Calculated elastic constant C33, transverse speed of sound and volume per atom of crystals that contain zinc

For 11 crystals that contain zinc, the elastic constant C33, transverse speed of sound and volume per atom come from calculations with PBEsol+D3 in SIESTA. The table collects them.

```
crystal          C33 (GPa)  transverse speed of sound (km/s)  volume per atom (Å³)
ZnCdTe2 (R3m)        85.44                              1.70                30.648
ZnCdTe2 (P3m1)       88.96                              1.67                30.924
Zn3Te2S (I-4m2)      92.17                              2.08                24.004
Zn3Te2Se (P3m1)      96.28                              1.94                26.101
ZnCdSe2 (R3m)       103.11                              1.72                25.090
ZnCdSe2 (P3m1)      109.35                              1.73                25.090
CdZnS2 (R3m)        131.45                              2.24                21.591
CdZnS2 (P3m1)       134.99                              2.24                21.707
Zn4TeS3 (P3m1)      143.73                              2.31                20.610
ZnIn2SnO6 (R3)      205.33                              2.96                12.107
ZnO (P4_2/mnm)      244.42                              2.26                12.132
```

The transverse speed of sound ranges from 1.67 km/s for ZnCdTe2 (P3m1) to 2.96 km/s for ZnIn2SnO6. In general, a higher transverse speed of sound goes with a smaller volume per atom. Zn3Te2Se and ZnCdSe2 (R3m) go against this. Zn3Te2Se has a higher transverse speed of sound (1.94 km/s against 1.72 km/s), yet its volume per atom is larger (26.101 Å³ against 25.090 Å³). The 6 crystals that contain cadmium have a mean transverse speed of sound of 1.88 km/s. The others have a mean of 2.31 km/s. A similar transverse speed of sound does not mean a similar volume per atom. CdZnS2 (R3m) has 2.24 km/s and ZnO has 2.26 km/s, but their volumes per atom are 21.591 Å³ and 12.132 Å³.